### Computed distance to the site's neighbours, change in volume per atom and substitution energy of selected point defects in crystals that contain calcium

Using LDA as implemented in VASP 6.6.1, the distance to the site's neighbours, change in volume per atom and substitution energy of 8 point defects in crystals that contain calcium were calculated. The results are shown below.

```
crystal     crystal structure                                                              defect  mean distance to neighbours (Å)  change in volume (%)  substitution energy (eV)
Sr3Ca2O5                 C2/m                                          Sc-doped, cell of 30 atoms                             2.21                  -3.4                     -0.29
Ba2CaIrO6               Fm-3m                                          Sr-doped, cell of 30 atoms                             2.89                  -0.9                      0.25
CaZrO3                   P3m1  Sc-doped, +2% biaxial strain in the (0001) plane, cell of 30 atoms                             2.03                   0.2                      2.48
Ca3Rh4Sn13              Pm-3n                                          Pb-doped, cell of 40 atoms                             3.33                   0.2                      0.07
CaHf2O5                  Cmcm                                           N-doped, cell of 32 atoms                             2.24                   0.6                      5.97
CaMg3O8                   R-3                                          Na-doped, cell of 48 atoms                             2.21                   0.8                      3.77
CaCuAs               P6_3/mmc                                          Te-doped, cell of 24 atoms                             2.51                   2.5                      0.68
SrCaO2                   R-3m                                           P-doped, cell of 28 atoms                             2.70                   5.0                      7.34
```

In general, the change in volume per atom tends to be larger where the substitution energy is higher, though not in every case. For N-doped CaHf2O5 (substitution energy 5.97 eV, change in volume per atom 0.6 %) and Te-doped CaCuAs (substitution energy 0.68 eV, change in volume per atom 2.5 %), the tendency fails: the higher substitution energy belongs to N-doped CaHf2O5, yet its change in volume per atom is smaller. Of all entries, Sc-doped Sr3Ca2O5 has the lowest substitution energy at -0.29 eV, and P-doped SrCaO2 the highest at 7.34 eV. The defects are neutral, and their energies are given for atoms exchanged with the pure elements.